Each row of the table corresponds to one of 8 crystals of three elements and gives its basal-plane thermal expansion coefficient at 300 K, static permittivity, heat capacity at 300 K and refractive index. The values were calculated with PBEsol using VASP.

```
crystal  structure  basal-plane thermal expansion coefficient at 300 K (×10⁻⁶/K)  static relative permittivity  isobaric heat capacity at 300 K (J/(K·mol of atoms))  long-wavelength refractive index
LiGaO2        R-3m                                                          11.9                         16.01                                                 19.71                               1.9
ScPO4     I4_1/amd                                                           5.4                         11.41                                                 16.42                               2.0
RbLaS2        R-3m                                                          10.6                         12.58                                                 24.23                               2.2
Y2SO2        P-3m1                                                           7.8                         13.66                                                 21.18                               2.3
CdZnS2        P3m1                                                           6.4                          9.39                                                 22.95                               2.5
LiYS2         R-3m                                                          16.1                         17.50                                                 23.63                               2.5
YAlN2         P3m1                                                           7.7                         12.36                                                 18.57                               2.5
HfSiC2        P3m1                                                           5.5                         17.96                                                 17.08                               3.5
```

Among the crystals listed, the highest heat capacity at 300 K belongs to RbLaS2 (24.23 J/(K·mol of atoms)) and the lowest heat capacity at 300 K to ScPO4 (16.42 J/(K·mol of atoms)). In general, the heat capacity at 300 K follows the basal-plane thermal expansion coefficient at 300 K: where the basal-plane thermal expansion coefficient at 300 K is larger, the heat capacity at 300 K is usually higher too. Set against CdZnS2, LiGaO2 breaks the pattern: with 11.9 ×10⁻⁶/K its basal-plane thermal expansion coefficient at 300 K is larger than the 6.4 ×10⁻⁶/K of CdZnS2, but with 19.71 J/(K·mol of atoms) its heat capacity at 300 K is lower than the 22.95 J/(K·mol of atoms) of CdZnS2. The 4 crystals that contain sulfur have a mean heat capacity at 300 K of 23.00 J/(K·mol of atoms), compared with 17.95 J/(K·mol of atoms) for the rest.